Point defects in crystals that contain tantalum, distance to the site's neighbours, change in volume per atom and density of states near the Fermi level

I ran PBEsol calculations in the unnamed code on 8 point defects in crystals that contain tantalum to get their distance to the site's neighbours, change in volume per atom and density of states near the Fermi level. The table gives the results.

```
crystal     crystal structure                                              defect  mean distance to neighbours (Å)  change in volume (%)  DOS within 0.4 eV of the Fermi level (states/eV per atom)
TaSn2                  I4/mcm                          Ga-doped, cell of 24 atoms                           3.3357                   0.0                                                        0.5
ZrHf2Ta3N6               P3m1                                            8.33% Nb                           2.2195                   0.0                                                        0.3
Ta3CN2                     Cm                           O-doped, cell of 36 atoms                           2.2566                   0.1                                                        0.4
TaN                   WC type  12.5% Hf, −2.4% biaxial strain in the (0001) plane                           2.2266                   0.3                                                        0.2
TaNbC2                   R-3m                           B-doped, cell of 28 atoms                           2.2456                   0.6                                                        0.3
TaMoN2                    P-6                          Sn-doped, cell of 36 atoms                           2.2667                   2.0                                                        0.5
Ta2NbC3                  Immm                           P-doped, cell of 30 atoms                           2.4145                   3.0                                                        0.3
TiTaCo8Cu2                R3m                                            12.5% Au                           2.4911                   6.1                                                        1.1
```

TiTaCo8Cu2 with 12.5% Au has the highest density of states near the Fermi level in the table, 1.1 states/eV per atom, and TaN with 12.5% Hf the lowest, 0.2 states/eV per atom. Where the distance to the site's neighbours is larger, the density of states near the Fermi level tends to be higher too, with some exceptions. An exception I find is P-doped Ta2NbC3, whose distance to the site's neighbours (2.4145 Å) is larger than that of O-doped Ta3CN2 (2.2566 Å) while its density of states near the Fermi level (0.3 states/eV per atom) is lower than that of O-doped Ta3CN2 (0.4 states/eV per atom).